## Maximum gap near the Fermi level and distance to the site's neighbours in a set of zinc-doped crystals

We calculated the maximum gap near the Fermi level and distance to the site's neighbours of 14 zinc-doped crystals with PBE, using VASP 6.6.1. The table shows the results.

| crystal | crystal structure | defect | max. gap near the Fermi level (eV) | mean distance to neighbours (Å) |
|---|---|---|---|---|
| LiNbWO6 | R3 | Zn-doped, cell of 36 atoms | 2.042 | 2.25 |
| CdSiO3 | R32 | Zn-doped, cell of 40 atoms | 1.664 | 1.92 |
| ScAl2GaS6 | R3 | Zn-doped, cell of 30 atoms | 1.544 | 2.53 |
| GaP | zinc blende | Zn-doped, cell of 32 atoms | 1.529 | 2.37 |
| GaAlP2 | Pmc2_1 | Zn-doped, cell of 32 atoms | 1.422 | 2.38 |
| Na3CuO2 | R-3c | Zn-doped, cell of 24 atoms | 1.057 | 1.83 |
| YGa6InN8 | P-42m | Zn-doped, cell of 32 atoms | 1.025 | 2.07 |
| B2Te5 | I4/m | Zn-doped, cell of 28 atoms | 0.855 | 2.63 |
| AlNi2SbO6 | R3 | Zn-doped, cell of 40 atoms | 0.841 | 2.11 |
| AlGaIn2P4 | R3m | Zn-doped, cell of 32 atoms | 0.759 | 2.42 |
| BaAlSiH | P3m1 | Zn-doped, +0.5% biaxial strain in the (0001) plane, cell of 36 atoms | 0.717 | 1.76 |
| HgTe | P3_221 | Zn-doped, cell of 24 atoms | 0.607 | 2.66 |
| Ag3BO3 | R-3c | Zn-doped, cell of 28 atoms | 0.499 | 1.91 |
| RbCuTe | P4/nmm | Zn-doped, +1% biaxial strain in the (001) plane, cell of 24 atoms | 0.210 | 2.80 |

Zn-doped RbCuTe has the largest distance to the site's neighbours in the table, 2.80 Å, and Zn-doped BaAlSiH has the smallest, 1.76 Å. The maximum gap near the Fermi level does not follow the distance to the site's neighbours in any clear way for these crystals.

The distance to the site's neighbours is almost equal for Zn-doped CdSiO3 and Zn-doped Ag3BO3, at 1.92 Å and 1.91 Å, while the maximum gap near the Fermi level differs clearly, at 1.664 eV and 0.499 eV. On average, the distance to the site's neighbours is 2.70 Å for the 3 crystals that contain tellurium and 2.14 Å for the rest.